Notes on band gap and effective electron mass of crystals that contain scandium

For 6 crystals that contain scandium I calculated the band gap and effective electron mass with TASK, using VASP 6.6.1. The results are in the table. Before these calculations I had relaxed all crystal structures with HSE06. The mean atomic mass needs no calculation beyond the formula itself.

| crystal | structure | mean atomic mass (u) | band gap (eV) | electron mass (mₑ) |
|---|---|---|---|---|
| LiScO2 | R-3m | 20.97 | 5.6 | 1.4 |
| ScBN2 | R3m | 20.95 | 3.5 | 1.4 |
| ScAuO2 | R-3m | 68.48 | 2.8 | 0.7 |
| YScAlInN4 | P2/m | 41.46 | 2.4 | 0.5 |
| YSc2InN4 | P2/m | 43.71 | 1.7 | 0.4 |
| ScAlIn2N4 | Cmmm | 44.70 | 2.1 | 0.2 |

On the whole, the band gap is larger where the effective electron mass is larger. I note YSc2InN4 against ScAlIn2N4 as an exception: the effective electron mass is 0.4 mₑ vs. 0.2 mₑ, so the effective electron mass of YSc2InN4 is larger, while its band gap, 1.7 eV, is smaller than the 2.1 eV I get for ScAlIn2N4. Mean effective electron mass: 0.4 mₑ for the 3 crystals that contain indium, 1.2 mₑ for the others.